### Computed volume per atom and Debye temperature for a set of crystals of space group Fm-3m

For 8 crystals of space group Fm-3m, the volume per atom and Debye temperature were computed with vdW-DF-cx using SIESTA, and the results are collected in the following table.

```
crystal,volume per atom (Å³),elastic Debye temperature (K)
Rb2NaYF6,17.828,310
Cs2NaYF6,18.776,262
BaCaNb2O6,13.263,558
BaNb2PbO6,13.545,434
BaSrNb2O6,13.425,549
CaSiF6,15.599,435
Cd6Mo,21.023,257
Zn6Mo,15.415,350
```

Of the crystals listed, BaCaNb2O6 has the highest Debye temperature, 558 K, and Cd6Mo has the lowest Debye temperature, 257 K. In general, the volume per atom is smaller where the Debye temperature is higher. A counterexample is CaSiF6, whose Debye temperature (435 K) is higher than that of BaNb2PbO6 (434 K) but whose volume per atom (15.599 Å³) is larger than the value for BaNb2PbO6 (13.545 Å³).

It cannot be concluded from these calculations that all of the crystals can be prepared, and some of them exist only on paper.